# Films that contain aluminium: minimum direct gap, ionisation energy and electron affinity

This table holds calculated values of the minimum direct gap, ionisation energy and electron affinity for 12 films that contain aluminium, obtained with RPBE in VASP 6.6.1. Before these calculations, the crystal structures are relaxed with PBEsol.

| crystal | crystal structure | film | minimum direct gap (eV) | ionisation energy (eV) | electron affinity (eV) |
|---|---|---|---|---|---|
| Al2AsP(11-20) | R3m | 5.9 Å | 0.35 | 5.373 | 5.03 |
| AlAs(110) | zinc blende | 6.0 Å | 0.57 | 5.269 | 4.98 |
| AlBSbAs(11-20) | R3m | 7.7 Å | 0.85 | 4.868 | 4.27 |
| AlGaAsN(11-20) | P3m1 | 7.1 Å | 0.62 | 4.886 | 4.27 |
| AlIn2P2N(11-20) | P3m1 | 7.7 Å | 1.02 | 5.244 | 4.23 |
| AlSb(110) | zinc blende | 8.7 Å | 1.27 | 4.784 | 4.06 |
| InAlN2(010) | Pmc2_1 | 17.3 Å | 1.24 | 4.976 | 3.91 |
| TaAlO4(010) | C2/c | 15.0 Å | 3.19 | 6.810 | 3.68 |
| AlN(10-10) | wurtzite | 5.4 Å | 2.70 | 5.539 | 2.94 |
| ScAlO3(11-20) | R3c | 7.6 Å | 3.82 | 6.392 | 2.57 |
| ScAlGaN3(010) | Imm2 | 4.3 Å | 2.01 | 4.209 | 2.26 |
| ScAlN2(101) | I4_1/amd | 7.7 Å | 1.72 | 3.201 | 1.77 |

The electron affinity and the minimum direct gap largely run against each other: a larger electron affinity usually comes with a smaller minimum direct gap. An exception is TaAlO4(010): its electron affinity of 3.68 eV is larger than that of ScAlN2(101) (1.77 eV), while its minimum direct gap of 3.19 eV is larger than that of ScAlN2(101) (1.72 eV). The minimum direct gap is largest for ScAlO3(11-20), at 3.82 eV, and smallest for Al2AsP(11-20), at 0.35 eV. The mean minimum direct gap is 0.60 eV among the 4 crystals that contain arsenic and 2.12 eV among the others.